Values of defect formation energy and outward shift of the neighbours for 10 lithium vacancies are given below. They were computed with GPAW 26.7.0 using PBE.

```
crystal,crystal structure,defect,defect formation energy (eV),mean outward shift of neighbours (Å)
Li2Zn,R3m,"Li vacancy (site 1 of 2), cell of 26 atoms",0.6,-0.035
LiAl2Ir,Heusler,"Li vacancy, cell of 31 atoms",0.6,-0.101
LiYGa4,P-6m2,"Li vacancy, cell of 35 atoms",0.9,-0.021
Li3Sb,Fm-3m,"Li vacancy (next to 4 Li and 4 Sb), cell of 31 atoms",1.0,-0.386
Li4ZnCd3As4,P-43m,"Li vacancy (4-fold site), cell of 23 atoms",1.6,0.006
NaLiSc2Te4,P4/mmm,"Li vacancy, cell of 31 atoms",2.2,0.002
LiBe2,cubic Laves,"Li vacancy, cell of 47 atoms",2.2,-0.004
Li2ReCl6,–,"Li vacancy, sheet, cell of 35 atoms",3.3,0.051
Li2BrCl,R-3m,"Li vacancy, cell of 27 atoms",3.9,0.085
Li4BrCl3,R-3m,"Li vacancy (next to 6 Cl), cell of 31 atoms",4.0,0.068
```

The largest outward shift of the neighbours in the table is that of the Li vacancy in Li2BrCl (0.085 Å), the smallest that of the Li vacancy in Li3Sb (-0.386 Å). Outward shift of the neighbours and defect formation energy tend to rise together across the table. One exception: outward shift of the neighbours is -0.035 Å for the Li vacancy in Li2Zn and -0.386 Å for the Li vacancy in Li3Sb, while defect formation energy is 0.6 eV for the Li vacancy in Li2Zn and 1.0 eV for the Li vacancy in Li3Sb, so the defect formation energy of the Li vacancy in Li2Zn is lower despite its larger outward shift of the neighbours. Crystals that contain chlorine (3 entries) have a mean outward shift of the neighbours of 0.068 Å, the others one of -0.077 Å.

The defects are neutral. Their energies refer to atoms exchanged with the pure elements.